Results on substitution energy and distance to the site's neighbours for point defects in crystals that contain iodine

The following table gives calculated values for 9 point defects in crystals that contain iodine. The substitution energy and distance to the site's neighbours were computed with PET-MAD-S 1.6, and all runs were performed with UPET.

```
crystal,crystal structure,defect,substitution energy (eV),mean distance to neighbours (Å)
MgHf2IN3,P4/mmm,"Bi-doped, cell of 28 atoms",6.850,2.383
LaBiI2O2,–,"Sn-doped, sheet, cell of 24 atoms",0.389,2.403
Mg2AsI,P3m1,"Li-doped, −0.75% biaxial strain in the (0001) plane, cell of 36 atoms",1.139,2.471
In2IBr,Amm2,"Cl-doped, cell of 24 atoms",-0.150,2.770
Y2C2IBr,–,"Cl-doped, sheet, cell of 24 atoms",-0.424,2.816
Cs2SnI6,Fm-3m,"In-doped, cell of 36 atoms",-0.142,2.937
Cs2TeI6,Fm-3m,"Sb-doped, cell of 36 atoms",-0.549,3.003
InI,Cmcm,"Zn-doped, cell of 28 atoms",1.073,3.245
CsRbPtI6,F-43m,"Ba-doped, cell of 36 atoms",-2.409,3.895
```

On the whole, distance to the site's neighbours and substitution energy move in opposite directions across the table, although individual crystals depart from this. One departure from the trend concerns Zn-doped InI and Cl-doped In2IBr. With a distance to the site's neighbours of 3.245 Å, Zn-doped InI lies above Cl-doped In2IBr at 2.770 Å, but its substitution energy, 1.073 eV, is higher than that of Cl-doped In2IBr, -0.150 eV.

Among all entries, the distance to the site's neighbours is largest for Ba-doped CsRbPtI6, with 3.895 Å, and smallest for Bi-doped MgHf2IN3, with 2.383 Å. The 3 crystals that contain caesium have a mean distance to the site's neighbours of 3.278 Å, compared with 2.681 Å for the others. The defect energies are stated for neutral defects, with atoms exchanged with the pure elements.